Lattice parameter c, lattice parameter b and band gap for a set of crystals of space group Amm2 that contain phosphorus

For 6 crystals of space group Amm2 that contain phosphorus, the following table gives the lattice parameter c, lattice parameter b and band gap as calculated with PBEsol+D3(BJ) in GPAW.

| crystal | c (Å) | b (Å) | band gap (eV) |
|---|---|---|---|
| Al2Ga2AsP3 | 10.9547 | 7.7648 | 1.21 |
| Al4AsP3 | 10.9623 | 7.7554 | 1.14 |
| Al2In2SbP3 | 11.5565 | 8.1458 | 0.65 |
| Al4SbAsP2 | 11.2880 | 7.9868 | 0.31 |
| Ga4SbAsP2 | 11.2858 | 7.9766 | 0.19 |
| Al4P3N | 10.2821 | 7.3456 | 0.00 |

The table shows a general tendency for the lattice parameter b to increase along with the lattice parameter c, although not in every case. Al4AsP3 and Al2Ga2AsP3 go against this tendency: Al4AsP3 has the larger lattice parameter c (10.9623 Å against 10.9547 Å), yet its lattice parameter b is smaller (7.7554 Å against 7.7648 Å).

PBEsol+D3(BJ) tends to give band gaps below the measured values.